Crystals of space group Cc that contain selenium: density, static permittivity and lattice parameter c

The table that follows gathers 8 crystals of space group Cc that contain selenium together with their density, static permittivity and lattice parameter c. The values are not measured but calculated, with r2SCAN as implemented in the unnamed plane-wave code.

| crystal | density (g/cm³) | static relative permittivity | c (Å) |
|---|---|---|---|
| Ca2MgSe3 | 2.954 | 6.38 | 7.660 |
| MgZnSeS | 3.666 | 7.72 | 6.895 |
| MgZnTeSe | 4.451 | 8.57 | 7.344 |
| Ga2TeSeS | 4.554 | 8.64 | 7.216 |
| MgCd2Se3 | 4.814 | 8.68 | 7.438 |
| BeCd2Se3 | 5.376 | 9.78 | 6.978 |
| In2SeS2 | 4.505 | 11.66 | 7.484 |
| In2Se3 | 5.203 | 13.21 | 7.751 |

The density ranges from 2.954 g/cm³ for Ca2MgSe3 to 5.376 g/cm³ for BeCd2Se3. On the whole, crystals with a higher static permittivity also have a higher density, although the rule is not without exceptions. A counterexample: In2SeS2 (static permittivity 11.66, density 4.505 g/cm³) and MgCd2Se3 (static permittivity 8.68, density 4.814 g/cm³). The static permittivity of In2SeS2 is higher, yet its density is lower. Among the crystals that contain magnesium, of which there are 4, the density averages 3.971 g/cm³, while among the rest it averages 4.910 g/cm³.